We consider 8 crystals of two elements. Their density and volume per atom were calculated at the PBE level with the unnamed plane-wave code and are listed in the table. The mean atomic mass in the table is not a result of the calculations but follows directly from the formula.

\begin{tabular}{lrrrr}
\hline
crystal & structure & mean atomic mass (u) & density (g/cm³) & volume per atom (Å³) \\
\hline
Cs2O2 & Immm & 74.5 & 4.49 & 27.6 \\
SrCo2 & P6/mmm & 68.5 & 5.55 & 20.5 \\
Si3Sn2 & P6\_3/mmc & 64.3 & 4.91 & 21.8 \\
TiTe2 & P4\_2/nmc & 101.0 & 6.09 & 27.6 \\
K3Te2 & R-3c & 74.5 & 2.95 & 41.9 \\
MoGe & NiAs type & 84.3 & 8.72 & 16.1 \\
Ba3Be & Cu3Au type & 105.3 & 4.09 & 42.7 \\
ZrC & Pm & 51.6 & 6.12 & 14.0 \\
\hline
\end{tabular}

Of all entries, Ba3Be shows the largest volume per atom and ZrC the smallest, at 42.7 Å³ and 14.0 Å³ respectively. Crystals with a higher density tend to have a smaller volume per atom, although the trend is not strict. An example that departs from the trend is TiTe2. Its density of 6.09 g/cm³ lies above the 4.91 g/cm³ of Si3Sn2, yet its volume per atom is larger: 27.6 Å³ against 21.8 Å³. Density is the mean atomic mass divided by the volume per atom. Compared with Si3Sn2, TiTe2 has the larger volume per atom but also the heavier atoms, 101.0 u against 64.3 u on average. The larger mass is what makes TiTe2 the denser crystal. For TiTe2 and ZrC, the density is nearly the same, 6.09 g/cm³ and 6.12 g/cm³, whereas the volume per atom differs clearly, 27.6 Å³ compared with 14.0 Å³.